The lattice parameter a and formation energy of crystals of space group P3m1

This section records the lattice parameter a and formation energy calculated for 19 crystals of space group P3m1. All values came from rev-vdW-DF2 calculations carried out in VASP 6.6.1.

| crystal | a (Å) | formation energy (eV/atom) |
|---|---|---|
| Zr4Te4SeS3 | 3.81 | -1.250 |
| Nb2Mo2SeS7 | 3.26 | -1.059 |
| Ti2Sn2SeS7 | 3.57 | -0.921 |
| W3MoSe3S5 | 3.22 | -0.827 |
| Al3Ga3Sb2N4 | 3.14 | -0.724 |
| BePbS2 | 3.62 | -0.649 |
| Al3In3Sb2N4 | 3.22 | -0.589 |
| TiPt2Te3Se3 | 3.85 | -0.533 |
| Pt2Te2SeS | 3.90 | -0.374 |
| TiSnTe4 | 3.96 | -0.359 |
| Mo4Te7S | 3.49 | -0.325 |
| Pd4SnTe5Se5 | 3.96 | -0.252 |
| GaGeSb3Te7 | 4.25 | -0.127 |
| Si6GeC5 | 3.06 | -0.074 |
| PtW2Te4Se2 | 3.55 | -0.057 |
| As4SeS | 3.70 | -0.055 |
| ScGa2B3As6 | 3.47 | 0.058 |
| Nb2Si3Sn2C3 | 3.14 | 0.410 |
| Zr4Ge3Pb4C5 | 3.78 | 0.604 |

Across these crystals, the lattice parameter a varied without any evident pattern with respect to the formation energy. No crystal in the table exceeded Zr4Ge3Pb4C5 in formation energy (0.604 eV/atom), and none fell below Zr4Te4SeS3 (-1.250 eV/atom). Averaged over the 3 crystals that contain carbon, the formation energy was 0.313 eV/atom, and over the remaining ones -0.503 eV/atom.